## Films that contain aluminium: band gap, surface energy, ionisation energy and electron affinity

The table below gives the band gap, surface energy, ionisation energy and electron affinity of 12 films that contain aluminium. All values come from LDA calculations carried out in Quantum ESPRESSO.

```
crystal	crystal structure	film	band gap (eV)	surface energy (J/m²)	ionisation energy (eV)	electron affinity (eV)
NaAlSeS(11-20)	R3m	12.6 Å	1.836	0.6	5.1	3.24
YScAlN3(11-20)	P3m1	6.3 Å	1.303	2.2	3.6	2.34
AlGa4As3P2(11-20)	R3m	3.9 Å	1.618	0.7	5.6	3.96
GaAlN2(11-20)	P3m1	4.7 Å	1.621	2.4	5.7	4.09
GaAlP2(11-20)	P3m1	9.6 Å	1.562	1.0	5.8	4.22
Al2GaInO6(10-10)	P-3m1	5.4 Å	1.773	1.2	6.6	4.80
AlGaInAs3(11-20)	P3m1	8.1 Å	1.007	0.7	5.3	4.27
Al2Ga3P5(010)	Cm	3.8 Å	1.867	0.8	5.9	4.04
Al2In3AsP4(11-20)	R3m	4.0 Å	1.799	0.7	5.7	3.95
AlB3As2P2(11-20)	R3m	6.8 Å	0.517	1.3	5.4	4.92
Li3AlGa2O6(100)	C2/m	8.6 Å	2.159	1.9	5.5	3.36
AlGa2P3(11-20)	P3m1	5.7 Å	0.310	1.1	5.7	5.36
```

GaAlN2(11-20) shows the highest surface energy in the table (2.4 J/m²), while NaAlSeS(11-20) shows the lowest (0.6 J/m²). In this table the band gap and the surface energy show no clear relation. For AlGa4As3P2(11-20) the band gap is 1.618 eV, for GaAlN2(11-20) it is 1.621 eV, almost the same. The surface energy, in contrast, differs clearly: 0.7 J/m² and 2.4 J/m².